### Crystals that contain zinc: net spin moments per atom

I calculated the net spin moments per atom of 10 crystals that contain zinc with r2SCAN, using the unnamed code, and put the results in the table below. For the structures I used PBE relaxations done in advance, with a different method from the one used here. The mean atomic mass in the table is taken from the formula and is not a calculation result.

```json
[
  {"crystal": "ZnFeNiO4", "structure": "Imma", "mean atomic mass (u)": 34.84, "net moment per atom (μB)": 0.171},
  {"crystal": "ZnCoNiO4", "structure": "Imma", "mean atomic mass (u)": 35.29, "net moment per atom (μB)": 0.143},
  {"crystal": "MgZn4CuO6", "structure": "P3m1", "mean atomic mass (u)": 37.11, "net moment per atom (μB)": 0.083},
  {"crystal": "ZnCdCu2F8", "structure": "I422", "mean atomic mass (u)": 38.07, "net moment per atom (μB)": 0.167},
  {"crystal": "ZnCuO2", "structure": "P3m1", "mean atomic mass (u)": 40.23, "net moment per atom (μB)": 0.247},
  {"crystal": "Ce2ZrZnO6", "structure": "Fm-3m", "mean atomic mass (u)": 53.28, "net moment per atom (μB)": 0.200},
  {"crystal": "Cs2ZnMoF6", "structure": "Fm-3m", "mean atomic mass (u)": 54.11, "net moment per atom (μB)": 0.200},
  {"crystal": "V3Zn8Pd", "structure": "P4/mmm", "mean atomic mass (u)": 65.19, "net moment per atom (μB)": 0.400},
  {"crystal": "MnZnSe2", "structure": "R3m", "mean atomic mass (u)": 69.56, "net moment per atom (μB)": 1.250},
  {"crystal": "CeZnAgAs2", "structure": "P3m1", "mean atomic mass (u)": 92.64, "net moment per atom (μB)": 0.200}
]
```

Crystals with a higher mean atomic mass mostly have a larger net spin moment per atom as well, though not in every case. It doesn't hold for every pair. For MgZn4CuO6 I get a mean atomic mass of 37.11 u and a net spin moment per atom of 0.083 μB, for ZnFeNiO4 a mean atomic mass of 34.84 u and a net spin moment per atom of 0.171 μB, so MgZn4CuO6 has the higher mean atomic mass but its net spin moment per atom is smaller.